# Calculated minimum direct gap, electron affinity and ionisation energy of films that contain germanium

Here we look at 13 films that contain germanium. Their minimum direct gap, electron affinity and ionisation energy, given in the table, come from calculations with PBE+D3(BJ) carried out in CP2K 2026.2. The crystal structures used here had been relaxed beforehand with another method, PBEsol.

| crystal | crystal structure | film | minimum direct gap (eV) | electron affinity (eV) | ionisation energy (eV) |
|---|---|---|---|---|---|
| SiGeO4(001) | P2_1/c | 9.4 Å | 2.520 | 4.68 | 7.204 |
| SiGe3Sn2(010) | Cm | 4.2 Å, H-capped | 2.050 | 3.13 | 4.991 |
| GeO2(100) | rutile | 13.3 Å | 1.956 | 6.31 | 8.264 |
| GeSnO4(010) | Cmmm | 6.6 Å | 1.258 | 6.41 | 7.668 |
| Ge2SnO6(001) | C2/c | 10.6 Å | 1.144 | 6.13 | 7.254 |
| Ge3Sn(10-10) | P-3m1 | 3.6 Å, H-capped | 1.135 | 3.69 | 4.826 |
| Ge5Sn(010) | Imm2 | 6.2 Å, H-capped | 0.996 | 3.73 | 4.323 |
| Si2GeSnC2(11-20) | P3m1 | 3.5 Å | 0.914 | 4.20 | 4.774 |
| Ge2Sn(100) | C2/m | 6.3 Å, H-capped | 0.854 | 3.88 | 4.724 |
| MgGeN2(11-20) | P3m1 | 9.6 Å | 0.819 | 4.06 | 4.883 |
| Si4Ge2SnC3(11-20) | P3m1 | 3.5 Å | 0.807 | 4.22 | 4.993 |
| Na3AlGeSe(010) | Ima2 | 13.8 Å | 0.686 | 2.21 | 2.678 |
| Si2GeC(100) | Pmn2_1 | 9.9 Å | 0.559 | 4.37 | 4.747 |

As a rule, though not without exceptions, a higher ionisation energy goes together with a larger minimum direct gap in this table. A case that runs against it is Si4Ge2SnC3(11-20), whose ionisation energy of 4.993 eV exceeds the 4.323 eV of Ge5Sn(010), while its minimum direct gap of 0.807 eV is smaller than the value for Ge5Sn(010), 0.996 eV. A similar ionisation energy does not guarantee a similar minimum direct gap. For SiGe3Sn2(010) and Si4Ge2SnC3(11-20) the ionisation energy is 4.991 eV and 4.993 eV, but the minimum direct gap is 2.050 eV and 0.807 eV. Averaging the minimum direct gap over the 4 crystals that contain oxygen gives 1.720 eV, compared with 0.980 eV for the rest.